This table brings together 11 films with (100) faces and their mean nearest-neighbour distance and surface energy. The numbers come from PET-OMat-S calculations run in UPET.

```
crystal,crystal structure,film,mean nearest-neighbour distance (Å),surface energy (J/m²)
HgPtPb4(100),I422,15.1 Å,2.9636,0.28
GaSb(100),I-4m2,16.3 Å,2.8759,0.23
PbSnS2(100),C2/m,14.4 Å,2.8049,0.36
MgZn(100),Pmmn,7.8 Å,2.7686,0.64
BaZrS3(100),Pnma,7.1 Å,2.5725,0.41
ZrPd7As2(100),I4/mmm,4.0 Å,2.5338,1.19
AlGa2As3(100),Imm2,6.0 Å,2.4710,0.64
NiRuGe2(100),Pmn2_1,4.7 Å,2.3925,1.43
SrBiClO2(100),Cmcm,5.7 Å,2.3870,0.69
Ti3NbN4(100),I4/mmm,8.6 Å,2.0744,1.01
Sc4AlN5(100),C2/m,4.5 Å,1.9854,3.11
```

The surface energy and the mean nearest-neighbour distance mostly pull in opposite directions here: a higher surface energy usually comes with a smaller mean nearest-neighbour distance. Not all crystals follow this pattern. The surface energy is higher for ZrPd7As2(100) (1.19 J/m²) than for SrBiClO2(100) (0.69 J/m²), whereas the mean nearest-neighbour distance of ZrPd7As2(100) (2.5338 Å) is larger than that of SrBiClO2(100) (2.3870 Å).